For 15 crystals that contain indium, the table reports the refractive index at 589 nm, onset of strong absorption and extinction coefficient at 193 nm. All entries come from r2SCAN calculations that we run in VASP.

| crystal | structure | refractive index at 589 nm | onset of absorption above 10 per μm (eV) | extinction coefficient at 193 nm |
|---|---|---|---|---|
| In3Os | P4_2/mnm | 4.624 | 1.17 | 2.6 |
| In12FeOs3 | Amm2 | 4.729 | 1.03 | 2.5 |
| In6FeOs | Pmn2_1 | 4.849 | 0.90 | 2.5 |
| ZnIn2SnSb4 | I-42m | 3.724 | 1.31 | 2.1 |
| TaInSn2O6 | Fm-3m | 2.856 | 3.39 | 2.1 |
| In2Te3 | I4_1md | 3.140 | 2.47 | 2.0 |
| In4Cu4SeS7 | Imm2 | 2.908 | 1.85 | 1.9 |
| In2S3 | Cc | 2.656 | 3.20 | 1.8 |
| ScInAg2S4 | P2/m | 2.989 | 2.71 | 1.7 |
| LaInO3 | cubic perovskite | 2.292 | 3.74 | 1.4 |
| Mg2InAgS4 | I-42m | 2.441 | 3.35 | 1.4 |
| VInO3 | R3c | 2.314 | 2.90 | 1.3 |
| VIn3O6 | R3 | 2.238 | 3.41 | 1.2 |
| In2O3 | R-3c | 2.236 | 3.33 | 0.8 |
| Al7InN8 | P-3m1 | 2.320 | 5.69 | 0.4 |

A higher refractive index at 589 nm mostly goes with a higher extinction coefficient at 193 nm in this set. Compared with TaInSn2O6, ScInAg2S4 has a higher refractive index at 589 nm (2.989 against 2.856), yet a lower extinction coefficient at 193 nm (1.7 against 2.1), contrary to the trend. We find a further counterexample in Al7InN8 and LaInO3. With 2.320, Al7InN8 has the higher refractive index at 589 nm, while LaInO3 reaches 2.292. The extinction coefficient at 193 nm of Al7InN8, however, is lower, at 0.4 compared with 1.4 for LaInO3. For the 3 entries that contain osmium, the average refractive index at 589 nm comes to 4.734, while the remaining entries average 2.676.